### Tantalum-doped crystals: substitution energy, change in volume per atom and distance to the site's neighbours

The table below lists the substitution energy, change in volume per atom and distance to the site's neighbours of 14 tantalum-doped crystals, all calculated with PBEsol in the unnamed plane-wave code.

\begin{tabular}{lrrrrr}
\hline
crystal & crystal structure & defect & substitution energy (eV) & change in volume (\%) & mean distance to neighbours (Å) \\
\hline
Hf2SiGeTe2 & P-4m2 & Ta-doped, cell of 24 atoms & 1.323 & 1.875 & 2.791 \\
Co & hcp & Ta-doped, cell of 36 atoms & -0.207 & 1.486 & 2.519 \\
ZnS & wurtzite & Ta-doped, cell of 36 atoms & 3.475 & 1.397 & 2.399 \\
CaTiO3 & Pnma & Ta-doped, cell of 40 atoms & 0.752 & 1.330 & 1.973 \\
Ge & diamond & Ta-doped, cell of 32 atoms & 3.340 & 0.929 & 2.518 \\
Na2MoO4 & spinel & Ta-doped, cell of 56 atoms & 0.621 & 0.619 & 1.858 \\
MoN & P6\_3/mmc & Ta-doped, cell of 32 atoms & -1.659 & 0.504 & 2.140 \\
TiAg & P4/nmm & Ta-doped, cell of 32 atoms & 0.476 & 0.184 & 2.859 \\
Zr2Ti3 & Cm & Ta-doped, cell of 30 atoms & 0.235 & 0.120 & 2.981 \\
NbNiSi & half-Heusler & Ta-doped, cell of 24 atoms & 0.105 & -0.040 & 2.395 \\
HfNbCN & R3m & Ta-doped, cell of 28 atoms & -0.062 & -0.041 & 2.210 \\
KNbO3 & Amm2 & Ta-doped, cell of 40 atoms & -0.656 & -0.244 & 2.003 \\
Sc & fcc & Ta-doped, cell of 27 atoms & 0.451 & -1.584 & 3.104 \\
CaF2 & fluorite & Ta-doped, cell of 24 atoms & 8.882 & -1.593 & 2.281 \\
\hline
\end{tabular}

The substitution energy ranges from -1.659 eV for Ta-doped MoN up to 8.882 eV for Ta-doped CaF2. Knowing the substitution energy of a crystal here tells us little about its change in volume per atom.

The defects carry no charge. Their energies treat atoms as exchanged with the pure elements.